# Computed formation energy and mean nearest-neighbour distance for crystals of space group Fd-3m

For 9 crystals of space group Fd-3m I have computed the formation energy and mean nearest-neighbour distance with PET-OMAD-S, using UPET 0.3.1. The results are collected in the table below. Unlike the other columns, the mean atomic mass requires no calculation of the kind described here, since it is fixed by the formula.

```
crystal  formation energy (eV/atom)  mean nearest-neighbour distance (Å)  mean atomic mass (u)
Tl2BrCl                      -0.919                               3.1953                 131.0
GeSnTe2                      -0.193                               3.0098                 111.6
HfWC2                        -0.507                               2.2141                  96.6
AlIn                          0.171                               3.1103                  70.9
Nb2C                         -0.488                               2.1686                  65.9
LiCd                         -0.277                               2.8579                  59.7
Sn3N4                         0.044                               2.1216                  58.9
Zr2CN                        -1.518                               2.3021                  52.1
GaH3                          0.201                               1.7455                  18.2
```

A larger mean nearest-neighbour distance goes, in most cases, with a higher mean atomic mass. Consider LiCd and HfWC2. The mean nearest-neighbour distance is 2.8579 Å for LiCd and 2.2141 Å for HfWC2, so LiCd has the larger mean nearest-neighbour distance. Its mean atomic mass, however, is lower: 59.7 u, as against 96.6 u. No crystal in the table exceeds Tl2BrCl in mean nearest-neighbour distance (3.1953 Å), and none falls below GaH3 (1.7455 Å).